For 7 sheets that contain selenium, we calculated the mean nearest-neighbour distance, minimum direct gap and interlayer binding energy with PBE+D3(BJ), using the unnamed code. The results are collected in the table that follows.

```json
[
  {"crystal": "GaSe", "form": "parallel, Se over Se", "mean nearest-neighbour distance (Å)": 2.460, "minimum direct gap (eV)": 1.73, "binding energy of the two layers (J/m²)": 0.1978},
  {"crystal": "HfSe2", "form": "parallel, Se over a deeper Se", "mean nearest-neighbour distance (Å)": 2.673, "minimum direct gap (eV)": 1.41, "binding energy of the two layers (J/m²)": 0.4097},
  {"crystal": "WSeS", "form": "parallel, S over W", "mean nearest-neighbour distance (Å)": 2.453, "minimum direct gap (eV)": 1.25, "binding energy of the two layers (J/m²)": 0.5532},
  {"crystal": "GaInSe2", "form": "turned 180°, Se over In", "mean nearest-neighbour distance (Å)": 2.571, "minimum direct gap (eV)": 1.12, "binding energy of the two layers (J/m²)": 0.2932},
  {"crystal": "InSe", "form": "turned 180°, Se over a hollow", "mean nearest-neighbour distance (Å)": 2.662, "minimum direct gap (eV)": 1.06, "binding energy of the two layers (J/m²)": 0.3031},
  {"crystal": "ZnSnSe2", "form": "parallel, Se over Se", "mean nearest-neighbour distance (Å)": 2.562, "minimum direct gap (eV)": 0.73, "binding energy of the two layers (J/m²)": 0.2083},
  {"crystal": "BiSbSe3", "form": "parallel, Se over Se", "mean nearest-neighbour distance (Å)": 2.859, "minimum direct gap (eV)": 0.66, "binding energy of the two layers (J/m²)": 0.2273}
]
```

The highest interlayer binding energy belongs to WSeS (0.5532 J/m²), while GaSe has the lowest (0.1978 J/m²). Among these crystals, no consistent link between the interlayer binding energy and the minimum direct gap stands out.